Minimum optical phonon frequency, lattice parameter a and maximum zone-centre phonon frequency without LO shift in crystals of the CdI2 type

Using the unnamed code and the HSE06+D3(BJ) method, we computed the minimum optical phonon frequency, lattice parameter a and maximum zone-centre phonon frequency without LO shift for 6 crystals of the CdI2 type, and the table gathers them in one place.

| crystal | min. optical phonon at Γ (cm⁻¹) | a (Å) | max. phonon at Γ, no LO shift (cm⁻¹) |
|---|---|---|---|
| SiO2 | 576 | 2.6552 | 878.79 |
| NiO2 | 584 | 2.7501 | 721.54 |
| GeO2 | 445 | 2.8487 | 640.01 |
| TaO2 | 353 | 3.0015 | 636.43 |
| SnO2 | 430 | 3.1703 | 541.41 |
| HfO2 | 295 | 3.2220 | 577.45 |

As a rule of thumb, the lattice parameter a runs against the minimum optical phonon frequency here. A crystal whose minimum optical phonon frequency is higher mostly has a lattice parameter a that is smaller. Compare NiO2 and SiO2: the minimum optical phonon frequency is higher for NiO2 (584 cm⁻¹, against 576 cm⁻¹), while the lattice parameter a is larger (2.7501 Å, against 2.6552 Å).

Of all the crystals in the table, NiO2 has the highest minimum optical phonon frequency, at 584 cm⁻¹, and HfO2 has the lowest, at 295 cm⁻¹. In the series SiO2 576 cm⁻¹, GeO2 445 cm⁻¹, SnO2 430 cm⁻¹, only one element changes, moving down a group of the periodic table, and the minimum optical phonon frequency falls at every step.